## Volume per atom, band gap and bulk modulus of selected crystals that contain lithium

The following table summarizes calculated volume per atom, band gap and bulk modulus for 15 crystals that contain lithium. The calculations employed PBE as implemented in the unnamed plane-wave code.

```
crystal      structure  volume per atom (Å³)  band gap (eV)  bulk modulus (GPa)
LiAgH2          Pmn2_1                 10.68            1.7               44.05
NaLiCu2O4          P-1                 11.06            0.4               68.55
Li2F         CdI2 type                 12.26            0.0               31.57
LiZn2Ru        Heusler                 13.64            0.0              108.13
LiReO4           Fd-3m                 14.29            4.1               34.09
LiCuS            P-42m                 14.57            0.6               65.65
Li4Zn4AsP3       P-43m                 16.27            1.1               61.21
Li2Zn2AsP        P-4m2                 16.74            1.0               58.69
Li2MgAg         P4/mmm                 17.96            0.0               33.14
Li2MgAg           Pmma                 18.01            0.0               32.24
Li7Pb2            Cmmm                 18.72            0.0               24.15
Li3In       Cu3Au type                 19.01            0.0               23.16
CsLiWO4          F-43m                 22.34            4.5               32.03
Li4MgBi3        I4/mmm                 23.16            0.0               31.11
NaLi2TlTe3      P4/mmm                 32.83            0.0               24.52
```

A larger volume per atom is, for the most part, accompanied by a lower bulk modulus. One departure from the trend concerns Li2Zn2AsP and Li2F: the volume per atom of Li2Zn2AsP is larger (16.74 Å³ versus 12.26 Å³), yet its bulk modulus (58.69 GPa) is higher than that of Li2F (31.57 GPa).

Another deviation is found for LiZn2Ru relative to LiAgH2. Despite a larger volume per atom (13.64 Å³ versus 10.68 Å³), LiZn2Ru has a bulk modulus of 108.13 GPa, which is higher than the 44.05 GPa obtained for LiAgH2. Of all entries, NaLi2TlTe3 shows the largest volume per atom, 32.83 Å³, whereas the volume per atom of LiAgH2, 10.68 Å³, is the smallest. Band gaps calculated with PBE are usually smaller than the measured values.